**Crystals that contain molybdenum compared by density of states at the Fermi level and mean nearest-neighbour distance**

Here are 7 crystals that contain molybdenum with their density of states at the Fermi level and mean nearest-neighbour distance. The values come from revPBE calculations run in SIESTA.

| crystal | structure | DOS at the Fermi level (states/eV per atom) | mean nearest-neighbour distance (Å) |
|---|---|---|---|
| MoSb | CsCl type | 0.94 | 2.910 |
| MoSi2 | I4/mmm | 0.08 | 2.616 |
| MoSi2 | P6/mmm | 0.50 | 2.542 |
| MoN | P6_3/mmc | 0.39 | 2.173 |
| FeMo | CsCl type | 0.76 | 2.628 |
| MoSi2 | fluorite | 0.80 | 2.548 |
| InMo | CsCl type | 1.06 | 2.902 |

The largest mean nearest-neighbour distance here belongs to MoSb, at 2.910 Å. The smallest mean nearest-neighbour distance belongs to MoN, at 2.173 Å. Broadly, the crystals with a larger mean nearest-neighbour distance are the ones with a higher density of states at the Fermi level, though there are exceptions. It doesn't hold for MoSi2 (I4/mmm) and MoSi2 (P6/mmm). With 2.616 Å against 2.542 Å, MoSi2 (I4/mmm) has the larger mean nearest-neighbour distance of the two, yet its density of states at the Fermi level (0.08 states/eV per atom) is lower than that of MoSi2 (P6/mmm) (0.50 states/eV per atom). A similar mean nearest-neighbour distance doesn't mean a similar density of states at the Fermi level here. MoSi2 (I4/mmm) and FeMo have 2.616 Å and 2.628 Å, but 0.08 states/eV per atom and 0.76 states/eV per atom.